# Overview of the calculated net spin moment per atom and formation energy of crystals that contain iron

The table collects the calculated net spin moment per atom and formation energy of 17 crystals that contain iron, obtained with PBE+D3(BJ) as implemented in GPAW.

```
crystal             net moment per atom (μB)  formation energy (eV/atom)
FeSbS4 (Cm)                            0.000                     -0.2724
Fe4TeS3 (P4mm)                         0.040                     -0.4267
NbFeAs2Cl2 (P-6m2)                     0.041                     -0.4868
NbFeW2S8 (P3m1)                        0.123                     -0.8685
VFeTe2S2 (Cm)                          0.141                     -0.4687
TaFeS4 (P-6m2)                         0.256                     -0.7796
FeSbS4 (P-6m2)                         0.282                     -0.1371
NbFeS4 (P3m1)                          0.303                     -0.8021
FeSe2 (CdI2 type)                      0.490                     -0.2722
Mn2FeO6 (Cmce)                         0.889                     -1.3992
Fe4Te3S (Amm2)                         0.908                     -0.1501
Fe4Te3S (I4mm)                         0.923                     -0.1540
Fe2TeSe (P4/nmm)                       0.935                     -0.1450
Fe4Te3Se (Amm2)                        0.963                     -0.1048
Fe4Te3Se (P4mm)                        0.974                     -0.1067
FeTe (P4/nmm)                          1.004                     -0.0656
Fe2AsCl (P4mm)                         1.160                     -0.0704
```

A broad positive relation between formation energy and net spin moment per atom is seen: the crystals with a higher formation energy mostly show a larger net spin moment per atom. One deviation is seen for FeSbS4 (Cm) compared with Mn2FeO6: the formation energy is higher for FeSbS4 (Cm) (-0.2724 eV/atom) than for Mn2FeO6 (-1.3992 eV/atom), whereas the net spin moment per atom of FeSbS4 (Cm) (0.000 μB) is smaller than that of Mn2FeO6 (0.889 μB). Fe4TeS3 and NbFeS4 likewise run counter to the trend, since for Fe4TeS3 a higher formation energy (-0.4267 eV/atom versus -0.8021 eV/atom) is accompanied by a smaller net spin moment per atom (0.040 μB versus 0.303 μB). For the remaining crystals the mean net spin moment per atom is 0.640 μB, whereas for the 3 crystals that contain niobium it is 0.156 μB. The net spin moment per atom is largest for Fe2AsCl (1.160 μB) and smallest for FeSbS4 (Cm) (0.000 μB).